## Point defects in crystals that contain tellurium: distance to the site's neighbours and change in volume per atom

The table below lists the distance to the site's neighbours and change in volume per atom of 8 point defects in crystals that contain tellurium, all calculated with PBEsol in CP2K 2026.2.

```
crystal,crystal structure,defect,mean distance to neighbours (Å),change in volume (%)
GeSn4Te4Se,R3m,25% Sb,3.06,-2.8
Zn2TeSe,P-4m2,12.5% Sb,2.58,-0.1
Ge5SnTe4Se2,Cm,20% C,2.88,-4.9
Cs2TeCl6,Fm-3m,"In-doped, cell of 36 atoms",2.54,-1.5
CdHg4Te5,I-4m2,"Ag-doped, cell of 30 atoms",2.75,-1.1
Cd3Hg3Te4Se2,Cm,"I-doped, cell of 24 atoms",3.12,3.9
ZnTe,zinc blende,6.25% Cl,2.62,-0.2
Sn2Pb4Te5Se,P3m1,"Au-doped, cell of 36 atoms",3.03,-1.5
```

The distance to the site's neighbours ranges from 2.54 Å for In-doped Cs2TeCl6 up to 3.12 Å for I-doped Cd3Hg3Te4Se2. We looked for a connection between the distance to the site's neighbours and the change in volume per atom in these data, but there is no clear one. On average, the distance to the site's neighbours is 2.93 Å for the 5 crystals that contain selenium and 2.64 Å for the rest.